This table lists the volume per atom and density of 16 elemental crystals. The values were calculated with PBE+D4 in VASP.

| crystal | structure | volume per atom (Å³) | density (g/cm³) |
|---|---|---|---|
| Au | bcc | 17.4 | 18.80 |
| Au | Pm-3m | 20.0 | 16.34 |
| Rh | fcc | 13.6 | 12.57 |
| Bi | bcc | 30.2 | 11.50 |
| Ag | hcp | 17.1 | 10.49 |
| Cu | I4/mmm | 11.5 | 9.18 |
| Pb | diamond | 42.1 | 8.18 |
| Te | P4/nmm | 34.8 | 6.09 |
| Sn | diamond | 35.4 | 5.58 |
| I | Cmce | 39.5 | 5.33 |
| Ge | diamond | 23.1 | 5.22 |
| Ti | P6/mmm | 16.8 | 4.73 |
| Ti | fcc | 17.0 | 4.67 |
| P | Imma | 14.9 | 3.46 |
| Si | fcc | 13.7 | 3.40 |
| Mg | I4/mmm | 22.3 | 1.81 |

I could not find a clear trend between the volume per atom and the density in this table. To find the density, we divide the mean atomic mass by the volume per atom. The mass is given in u and the volume in Å³. Multiplying by 1.6605 converts the result to g/cm³. Compare Au (bcc) and Ag. Their volume per atom is almost the same, 17.4 Å³ and 17.1 Å³. Their density is not, with 18.80 g/cm³ for Au (bcc) and 10.49 g/cm³ for Ag. The volume per atom ranges from 11.5 Å³ for Cu to 42.1 Å³ for Pb.